**Data set on point defects in crystals that contain selenium: substitution energy, change in volume per atom and distance to the site's neighbours**

This section reports the substitution energy, change in volume per atom and distance to the site's neighbours of 7 point defects in crystals that contain selenium. The values were calculated with MACE, using MACE-MPA-0+D3(BJ).

| crystal | crystal structure | defect | substitution energy (eV) | change in volume (%) | mean distance to neighbours (Å) |
|---|---|---|---|---|---|
| W3MoTe4Se4 | P3m1 | P-doped, cell of 36 atoms | 0.97 | -0.290 | 2.4105 |
| MoSeS | P-6m2 | V-doped, cell of 24 atoms | 0.18 | -0.282 | 2.3761 |
| Hf2SeS3 | P3m1 | Lu-doped, cell of 24 atoms | -0.12 | 0.173 | 2.6257 |
| HgSe | P3_221 | Cl-doped, cell of 24 atoms | -0.87 | 0.347 | 2.7511 |
| MoSe2 | P6_3/mmc | Cu-doped, cell of 24 atoms | 3.65 | 0.417 | 2.5054 |
| Sb2TeSe2 | R3m | Br-doped, +2% biaxial strain in the (0001) plane, cell of 35 atoms | -0.71 | 0.635 | 3.0339 |
| SnSe2 | CdI2 type | Lu-doped, cell of 27 atoms | -2.67 | 0.845 | 2.7875 |

Of the crystals listed, Cu-doped MoSe2 has the highest substitution energy, 3.65 eV, and Lu-doped SnSe2 has the lowest substitution energy, -2.67 eV. The distances to the site's neighbours roughly run against the substitution energies, with the smaller distances to the site's neighbours found mostly among the crystals of higher substitution energy. A counterexample is Cu-doped MoSe2, whose substitution energy (3.65 eV) is higher than that of V-doped MoSeS (0.18 eV) but whose distance to the site's neighbours (2.5054 Å) is larger than the value for V-doped MoSeS (2.3761 Å). The mean substitution energy is 1.60 eV among the 3 crystals that contain molybdenum and -1.09 eV among those that do not. All defects are taken as neutral. Their energies are given for exchange of atoms with the pure elements.